The table below lists the surface energy, minimum direct gap and electron affinity of 12 films that contain selenium, all calculated with r2SCAN in VASP.

| crystal | crystal structure | film | surface energy (J/m²) | minimum direct gap (eV) | electron affinity (eV) |
|---|---|---|---|---|---|
| Sc2GeTe3Se(010) | Imm2 | 11.6 Å | 0.26 | 0.90 | 4.138 |
| Ge2SnTe2Se(11-20) | P3m1 | 6.3 Å | 0.36 | 1.02 | 4.253 |
| MgHgSe2(11-20) | R3m | 6.4 Å | 0.38 | 1.76 | 4.098 |
| GaIn3Te2Se2(100) | C2 | 4.1 Å | 0.18 | 1.86 | 3.841 |
| Zn2CdSeS2(11-20) | P3m1 | 7.9 Å | 0.34 | 2.36 | 3.774 |
| Zn2TeSe(11-20) | P3m1 | 8.4 Å | 0.26 | 2.41 | 3.371 |
| Mg3HgSe2S2(11-20) | P3m1 | 6.2 Å | 0.49 | 2.48 | 3.658 |
| Na2Se(110) | antifluorite | 19.3 Å | 0.40 | 2.63 | 2.264 |
| BeSe(110) | zinc blende | 5.4 Å | 0.60 | 2.75 | 4.023 |
| Zn2BeSeS2(11-20) | P3m1 | 5.6 Å | 0.46 | 2.81 | 3.580 |
| Na4SeS(101) | P4/mmm | 15.3 Å | 0.28 | 2.81 | 1.347 |
| MgZn2Se3(11-20) | P3m1 | 4.1 Å | 0.37 | 3.01 | 3.174 |

- No crystal here exceeds MgZn2Se3(11-20) in minimum direct gap, which reaches 3.01 eV, and none falls below Sc2GeTe3Se(010), at 0.90 eV.
- As a rule of thumb, the minimum direct gap runs against the electron affinity here. A crystal whose electron affinity is larger mostly has a minimum direct gap that is smaller.
- One exception is BeSe(110). Its electron affinity of 4.023 eV is larger than the 3.371 eV of Zn2TeSe(11-20), but its minimum direct gap, at 2.75 eV, is larger than that of Zn2TeSe(11-20), at 2.41 eV.